## Computed formation energy, effective hole mass and density across crystals that contain niobium

Calculations with AM05 in SIESTA give the formation energy, effective hole mass and density shown here. The set holds 9 crystals that contain niobium.

| crystal | structure | formation energy (eV/atom) | hole mass (mₑ) | density (g/cm³) |
|---|---|---|---|---|
| Ta3NbN4 | C2 | -1.440 | 0.16 | 13.5 |
| NbPb2BiO6 | Amm2 | -1.641 | 0.61 | 7.8 |
| Li2NbBiO6 | R3 | -1.818 | 2.20 | 5.6 |
| NbVZnCdO7 | P1 | -2.063 | 2.83 | 4.7 |
| NaLiTaNbO6 | R3 | -2.619 | 2.66 | 5.8 |
| Nb2O5 | Pmmn | -2.749 | 1.99 | 4.5 |
| SrLi2TaNbO7 | I4mm | -2.796 | 1.56 | 5.7 |
| Ba2NbAlO6 | Fm-3m | -3.153 | 1.15 | 6.5 |
| LaScNb2O8 | I-4 | -3.189 | 1.72 | 5.6 |

Compare the two ends. NbVZnCdO7 shows the largest effective hole mass, 2.83 mₑ. Ta3NbN4 shows the smallest effective hole mass, 0.16 mₑ. Effective hole mass and density tend to move in opposite directions. Where the effective hole mass is larger, the density is mostly lower. NaLiTaNbO6 goes against this. Its effective hole mass is larger than that of LaScNb2O8, 2.66 mₑ against 1.72 mₑ. Yet its density is higher: 5.8 g/cm³ against 5.6 g/cm³.